Density of states near the Fermi level, distance to the site's neighbours and substitution energy of point defects in crystals that contain rhodium

The table lists the density of states near the Fermi level, distance to the site's neighbours and substitution energy of 19 point defects in crystals that contain rhodium, all calculated with PBEsol in the unnamed plane-wave code.

| crystal | crystal structure | defect | DOS within 0.4 eV of the Fermi level (states/eV per atom) | mean distance to neighbours (Å) | substitution energy (eV) |
|---|---|---|---|---|---|
| MgRhF6 | R-3 | Sb-doped, cell of 32 atoms | 0.51 | 1.90 | −4.372 |
| Rh3W | P6_3/mmc | Ta-doped, cell of 24 atoms | 0.67 | 2.72 | −1.292 |
| InRh | CsCl type | Ga-doped, cell of 32 atoms | 0.51 | 2.68 | −0.257 |
| ThRhSi3 | I4mm | Al-doped, cell of 25 atoms | 0.38 | 2.51 | 0.028 |
| Pt5Rh | P4/mmm | Pd-doped, cell of 54 atoms | 1.51 | 2.74 | 0.045 |
| CoRh | WC type | Ru-doped, cell of 36 atoms | 1.25 | 2.61 | 0.048 |
| CuRh2Si | Heusler | Pd-doped, cell of 32 atoms | 0.40 | 2.55 | 0.105 |
| MnRhSb | half-Heusler | Si-doped, cell of 24 atoms | 0.63 | 2.45 | 0.146 |
| TiCo3Rh3Mo | P4mm | Ru-doped, cell of 32 atoms | 0.87 | 2.61 | 0.161 |
| Rh3Si2 | P-3m1 | Pt-doped, cell of 30 atoms | 0.22 | 2.67 | 0.183 |
| CrRh3 | Cu3Au type | Fe-doped, cell of 32 atoms | 0.99 | 2.66 | 0.225 |
| LaRhSi | P2_13 | Ge-doped, cell of 24 atoms | 0.47 | 2.39 | 0.292 |
| RhGe | P2_13 | Sn-doped, cell of 32 atoms | 0.33 | 2.85 | 0.317 |
| Zr2Rh | I4/mcm | Au-doped, cell of 24 atoms | 1.22 | 2.83 | 0.343 |
| VRh | P4/mmm | Mo-doped, cell of 32 atoms | 1.05 | 2.67 | 0.391 |
| RhMo | R-3m | Ni-doped, −1% biaxial strain in the (0001) plane, cell of 32 atoms | 0.96 | 2.69 | 0.430 |
| Ti2Rh | I4/mmm | V-doped, cell of 27 atoms | 0.62 | 2.84 | 0.530 |
| MnAl2FeRh4 | P4/mmm | Zn-doped, cell of 32 atoms | 0.57 | 2.60 | 1.288 |
| TaAl5Rh4 | P4/mmm | Ge-doped, cell of 40 atoms | 0.37 | 2.55 | 1.592 |

Sorting by distance to the site's neighbours does not put the substitution energy in any recognisable order. The substitution energy spans from Sb-doped MgRhF6, at −4.372 eV, to Ge-doped TaAl5Rh4, at 1.592 eV. All defects here are neutral. Their energies are for atoms exchanged with the pure elements.